# Computed defect formation energy, maximum shift of a host atom and outward shift of the neighbours of selected beryllium vacancies

The defect formation energy, maximum shift of a host atom and outward shift of the neighbours in this table were calculated for 8 beryllium vacancies with r2SCAN. The calculations were run in VASP.

```
crystal     crystal structure                                       defect  defect formation energy (eV)  max. shift of a host atom (Å)  mean outward shift of neighbours (Å)
BeO                  P4_2/mnm                 Be vacancy, cell of 31 atoms                          3.37                           0.17                                 0.142
TiBe12                 I4/mmm  Be vacancy (14-fold site), cell of 51 atoms                          1.67                           0.09                                 0.019
Be3Cd3SeS5               P3m1   Be vacancy (site 3 of 3), cell of 35 atoms                          4.16                           0.39                                 0.309
ScBe5                  P6/mmm   Be vacancy (6-fold site), cell of 35 atoms                          1.37                           0.15                                 0.010
Be4CdSe2S3                R3m   Be vacancy (site 2 of 4), cell of 29 atoms                          4.12                           0.08                                 0.069
Be2AlGaIr4               R-3m                 Be vacancy, cell of 31 atoms                          2.82                           0.05                                −0.001
MgBe2As2                P-3m1                 Be vacancy, cell of 44 atoms                          1.33                           0.12                                 0.038
HfBe2                  P6/mmm                 Be vacancy, cell of 35 atoms                          1.53                           0.19                                 0.098
```

The Be vacancy in Be3Cd3SeS5 shows the largest maximum shift of a host atom in the table (0.39 Å), while the smallest belongs to the Be vacancy in Be2AlGaIr4 (0.05 Å). In general, the outward shift of the neighbours tends to be larger where the maximum shift of a host atom is larger, though not in every case. For the Be vacancy in ScBe5 (maximum shift of a host atom 0.15 Å, outward shift of the neighbours 0.010 Å) and the Be vacancy in Be4CdSe2S3 (maximum shift of a host atom 0.08 Å, outward shift of the neighbours 0.069 Å), the tendency fails: the larger maximum shift of a host atom belongs to the Be vacancy in ScBe5, yet its outward shift of the neighbours is smaller.